Table of shear modulus, volume per atom and density for a set of crystals of 5 elements

Here are 9 crystals of 5 elements with their shear modulus, volume per atom and density. Every value was computed with LDA, and the runs were done in VASP 6.6.1.

| crystal | structure | shear modulus (GPa) | volume per atom (Å³) | density (g/cm³) |
|---|---|---|---|---|
| ZrTiSn2S2O4 | I4mm | 35.19 | 16.343 | 5.1 |
| AlGaIn2SbAs3 | Pm | 30.81 | 26.139 | 5.3 |
| Na4Ag4TeSe2S | I4mm | 17.96 | 20.628 | 5.6 |
| LaScAlBiO6 | R3 | 85.03 | 11.732 | 7.3 |
| BaSrTiSnO6 | Pmmm | 107.70 | 12.669 | 6.4 |
| BaSr2Al3Si3H3 | R3 | 44.30 | 18.564 | 3.6 |
| BaCaTiRuO6 | Pmmm | 95.05 | 11.661 | 6.0 |
| Ca2ZrTiS2O4 | I4mm | 44.66 | 15.725 | 3.7 |
| Ba6Na2BiSbO12 | R-3 | 44.73 | 16.372 | 6.4 |

Sorting the table by volume per atom shows that the shear modulus mostly goes the other way, so a larger volume per atom tends to go with a lower shear modulus. Not every crystal fits, though. AlGaIn2SbAs3 has a volume per atom of 26.139 Å³ against 20.628 Å³ for Na4Ag4TeSe2S, but its shear modulus, at 30.81 GPa, is higher than the 17.96 GPa of Na4Ag4TeSe2S. Splitting the table helps here: crystals that contain oxygen (6 of them) average 68.73 GPa in shear modulus, the remaining ones 31.02 GPa. BaSrTiSnO6 stands out with the highest shear modulus in the table (107.70 GPa), and Na4Ag4TeSe2S has the lowest shear modulus (17.96 GPa).